Each row of the table is one of 6 films that contain silicon. The columns give electron affinity, minimum direct gap and ionisation energy, calculated with PBE+D3(BJ) and the program VASP. The crystal structures were relaxed beforehand with LDA.

| crystal | crystal structure | film | electron affinity (eV) | minimum direct gap (eV) | ionisation energy (eV) |
|---|---|---|---|---|---|
| MgSiO3(11-20) | R-3 | 9.4 Å | 2.86 | 3.81 | 6.670 |
| SiC(110) | zinc blende | 9.2 Å, H-capped | 3.10 | 2.01 | 5.106 |
| SiGe3(10-10) | P6_3mc | 10.2 Å, H-capped | 3.60 | 0.83 | 4.394 |
| SiGeSn2(11-20) | R3m | 8.4 Å, H-capped | 3.68 | 0.98 | 4.479 |
| SiGe2C(11-20) | R3m | 3.5 Å | 4.13 | 0.97 | 4.843 |
| Si2GeN4(010) | P2_1/m | 4.4 Å | 5.11 | 0.82 | 5.836 |

Look at the column for the minimum direct gap. Its largest entry, 3.81 eV, is that of MgSiO3(11-20). Its smallest entry, 0.82 eV, is that of Si2GeN4(010). The minimum direct gap and the electron affinity are roughly opposed here. A larger minimum direct gap generally comes with a smaller electron affinity. An exception to the trend: SiGeSn2(11-20) has a larger minimum direct gap than SiGe3(10-10) (0.98 eV against 0.83 eV), but a larger electron affinity (3.68 eV against 3.60 eV).